I computed the band gaps of 7 crystals of four elements at the B3LYP level with VASP, and the table below summarizes the values. The crystal structures had been relaxed with rev-vdW-DF2 before these calculations. Unlike the other columns, the mean atomic mass was not calculated but obtained from the formula.

| crystal | structure | band gap (eV) | mean atomic mass (u) |
|---|---|---|---|
| Al2InTlBr8 | P-1 | 3.501 | 84.4 |
| Cu2WSe2S2 | P2 | 2.243 | 76.1 |
| BePb4Se4S | I4mm | 1.303 | 118.6 |
| GeSnTeSe | Pm | 1.118 | 99.5 |
| ScGe2SbTe5 | P3m1 | 1.073 | 105.6 |
| Bi4Te4SO | P2/m | 0.978 | 139.4 |
| SnPb4Se4S | I4mm | 0.902 | 129.5 |

I obtain the largest band gap for Al2InTlBr8, with 3.501 eV, and the smallest for SnPb4Se4S, with 0.902 eV. In general, the band gap is smaller where the mean atomic mass is higher, though not in every case.

The tendency does not hold for Al2InTlBr8 and Cu2WSe2S2. The mean atomic mass of Al2InTlBr8 is higher (84.4 u, against 76.1 u for Cu2WSe2S2). Its band gap is larger (3.501 eV, against 2.243 eV). The mean band gap is 1.056 eV among the 3 crystals that contain tellurium and 1.987 eV among the others.